This table holds calculated substitution energy and distance to the site's neighbours for 11 bromine-doped crystals that contain oxygen. The method is MACE-MPA-0, the program MACE 0.3.16.

```
crystal    crystal structure                             defect  substitution energy (eV)  mean distance to neighbours (Å)
CuBiSeO               P4/nmm         Br-doped, cell of 32 atoms                      -0.5                            3.147
TiZnCl2O2                  –  Br-doped, sheet, cell of 24 atoms                       0.4                            2.616
Ba4Zr3O10             I4/mmm         Br-doped, cell of 34 atoms                       3.0                            2.938
GeO2                  P3_121         Br-doped, cell of 27 atoms                       3.1                            2.366
NaLaZr2O6               Imm2         Br-doped, cell of 30 atoms                       3.6                            2.615
BaTiO3                   R3m         Br-doped, cell of 35 atoms                       4.1                            2.528
CaO                rock salt         Br-doped, cell of 32 atoms                       4.3                            2.676
Li3PO4                Pmn2_1         Br-doped, cell of 32 atoms                       4.4                            2.231
Lu2TaNbO8                 P2         Br-doped, cell of 24 atoms                       4.7                            2.562
SrTiO3                I4/mcm         Br-doped, cell of 40 atoms                       4.8                            2.430
LaAlO3                  R-3c         Br-doped, cell of 40 atoms                       6.7                            2.270
```

At 3.147 Å, the distance to the site's neighbours of Br-doped CuBiSeO is the largest in the table. At 2.231 Å, that of Br-doped Li3PO4 is the smallest. Crystals with a higher substitution energy mostly have a smaller distance to the site's neighbours.

Br-doped CaO and Br-doped GeO2 run against this: Br-doped CaO has the higher substitution energy (4.3 eV against 3.1 eV), yet its distance to the site's neighbours is larger (2.676 Å against 2.366 Å). Br-doped SrTiO3 and Br-doped Li3PO4 also run against the tendency, since the substitution energy is higher for Br-doped SrTiO3 (4.8 eV against 4.4 eV) but the distance to the site's neighbours of Br-doped SrTiO3 (2.430 Å) is larger than that of Br-doped Li3PO4 (2.231 Å). The defects are neutral, and their energies refer to atoms exchanged with the pure elements.